For 6 crystals of two elements, we calculated the formation energy, density of states near the Fermi level, density and mean nearest-neighbour distance with SCAN+rVV10 as implemented in VASP.

| crystal | formation energy (eV/atom) | DOS within 0.2 eV of the Fermi level (states/eV per atom) | density (g/cm³) | mean nearest-neighbour distance (Å) |
|---|---|---|---|---|
| FeO (rock salt) | -1.3240 | 0.6 | 6.2 | 2.12 |
| IrO2 (rutile) | -0.9645 | 0.5 | 11.8 | 1.95 |
| MnAu3 (Cu3Au type) | -0.2235 | 0.4 | 16.2 | 2.86 |
| SnSe (CsCl type) | -0.0821 | 0.5 | 6.7 | 3.17 |
| AsS (wurtzite) | 0.3677 | 0.7 | 3.8 | 2.28 |
| AsS (zinc blende) | 0.4950 | 0.6 | 3.5 | 2.54 |

Across the table, the density of states near the Fermi level spans from 0.4 states/eV per atom for MnAu3 up to 0.7 states/eV per atom for AsS (wurtzite). In most cases, the crystals with the higher density have the lower density of states near the Fermi level. A departure from this pattern appears for AsS (wurtzite) and AsS (zinc blende). The density is higher for AsS (wurtzite) (3.8 g/cm³) than for AsS (zinc blende) (3.5 g/cm³), yet the density of states near the Fermi level is higher for AsS (wurtzite) (0.7 states/eV per atom) than for AsS (zinc blende) (0.6 states/eV per atom).